# Lattice parameter a and Debye temperature of crystals of space group P-4m2 that contain phosphorus

Below you'll find lattice parameter a and Debye temperature for 12 crystals of space group P-4m2 that contain phosphorus. These are calculated values. I used MACE 0.3.16 with MACE-MPA-0.

| crystal | a (Å) | elastic Debye temperature (K) |
|---|---|---|
| In4SbAsP2 | 4.37 | 222 |
| AlInSbP | 4.24 | 265 |
| GaInP2 | 4.05 | 335 |
| Ga3CuP2Te2 | 4.05 | 273 |
| Ga2AsP | 3.97 | 355 |
| In2PN | 3.87 | 266 |
| Ga3CuP2S2 | 3.87 | 347 |
| InBP2 | 3.51 | 293 |
| AlBP2 | 3.44 | 528 |
| Ga3BP2N2 | 3.34 | 460 |
| InB3P4 | 3.30 | 447 |
| Al3BP2N2 | 3.27 | 693 |

For Debye temperature, Al3BP2N2 is at the top with 693 K. In4SbAsP2 is at the bottom with 222 K. There is a rough inverse trend. A larger lattice parameter a mostly comes with a lower Debye temperature. The trend breaks for GaInP2 and In2PN. Their lattice parameters a are 4.05 Å and 3.87 Å, their Debye temperatures 335 K and 266 K. So GaInP2 has the larger lattice parameter a but a higher Debye temperature. The mean Debye temperature is 484 K for the 5 crystals that contain boron. For all others it is 295 K.